A table of maximum zone-centre phonon frequency without LO shift and volume per atom for crystals that contain oxygen

For 17 crystals that contain oxygen, we calculated the maximum zone-centre phonon frequency without LO shift and volume per atom using PBE+U as implemented in SIESTA 5.4.2, and the results are collected here.

| crystal | max. phonon at Γ, no LO shift (cm⁻¹) | volume per atom (Å³) |
|---|---|---|
| TiSiO4 (F-43m) | 1041.10 | 21.4 |
| K2TaVO6 (Fm-3m) | 840.21 | 12.1 |
| TiSiO4 (Cmmm) | 829.35 | 9.5 |
| SrCaHf2O6 (Imm2) | 791.88 | 13.6 |
| ZrGeO4 (Cmmm) | 751.56 | 11.6 |
| MgTiO3 (R3c) | 747.52 | 10.7 |
| SnO2 (P3_221) | 708.45 | 17.8 |
| SnO2 (P4_2/nmc) | 663.24 | 12.1 |
| HfO2 (P4_2/nmc) | 659.72 | 11.4 |
| TiO2 (P4_2/nmc) | 652.20 | 10.3 |
| ZrO2 (P4_2/nmc) | 627.03 | 11.6 |
| LiCoO2 (R-3m) | 589.40 | 8.3 |
| NaCoO2 (R-3m) | 585.36 | 9.7 |
| NaNiO2 (C2/m) | 583.41 | 10.3 |
| CoAgO2 (R-3m) | 575.46 | 10.7 |
| NaAuO2 (C2/m) | 544.17 | 14.1 |
| SrTiO3 (cubic perovskite) | 530.87 | 12.5 |

Across these crystals, the volume per atom gives little guide to the maximum zone-centre phonon frequency without LO shift.